For 9 sheets that contain zirconium the table gives energy above the bulk and density of states near the Fermi level, each value calculated at the LDA level with CP2K.

| crystal | form | energy above the bulk (J/m²) | DOS within 0.2 eV of the Fermi level (states/eV per atom) |
|---|---|---|---|
| ZrMoS4 | single layer | 0.381 | 0.6 |
| ZrTe2 | 2 layers | 0.313 | 0.3 |
| ZrTiPTe2 | 2 layers | 0.290 | 0.4 |
| ZrSnS4 | 3 layers | 0.271 | 0.1 |
| ZrTiTe2N | 3 layers | 0.247 | 0.4 |
| ZrTeSe | 3 layers | 0.245 | 0.2 |
| ZrSnSe4 | 2 layers | 0.231 | 0.2 |
| ZrCl | single layer | 0.204 | 0.3 |
| YZrCl2 | 2 layers | 0.196 | 1.0 |

ZrMoS4 comes out with the highest energy above the bulk in the table, 0.381 J/m², while YZrCl2 has the lowest, 0.196 J/m². Knowing the density of states near the Fermi level of a crystal here doesn't tell you much about its energy above the bulk, since the two aren't related in any obvious way.